# Computed Fermi velocity and formation energy for crystals of three elements

For this table we took 9 crystals of three elements and ran LDA calculations in SIESTA to get their Fermi velocity and formation energy. The mean atomic mass in the table was not a calculated result. It followed directly from the formula.

```
crystal,mean Fermi velocity (×10⁵ m/s),mean atomic mass (u),formation energy (eV/atom)
NbBiCl (R3m),4.7,112,-0.687
TaNbC2 (R-3m),7.6,74,-0.698
TiAlAg2 (P4mm),3.9,73,-0.183
InCuSn (Cm),11.4,99,0.147
NiPtSe2 (R3m),5.6,103,-0.130
CdCoO2 (P-4m2),1.6,51,-0.940
SiPb2C (R3m),6.7,114,0.893
Cd2NF (R-3m),2.5,64,-0.768
AlCuAg2 (I-4m2),10.3,77,-0.091
```

When we lined up Fermi velocity against formation energy, the crystals with a higher Fermi velocity mostly had a higher formation energy too, though not in every case. An exception we marked was TaNbC2. Its Fermi velocity of 7.6 ×10⁵ m/s was higher than the 3.9 ×10⁵ m/s of TiAlAg2, but its formation energy of -0.698 eV/atom came out lower than the -0.183 eV/atom of TiAlAg2.

AlCuAg2 and SiPb2C broke the pattern too: AlCuAg2 had the higher Fermi velocity, 10.3 ×10⁵ m/s against 6.7 ×10⁵ m/s, yet its formation energy was lower, -0.091 eV/atom against 0.893 eV/atom. The highest Fermi velocity in the table belonged to InCuSn (11.4 ×10⁵ m/s), and the lowest Fermi velocity belonged to CdCoO2 (1.6 ×10⁵ m/s).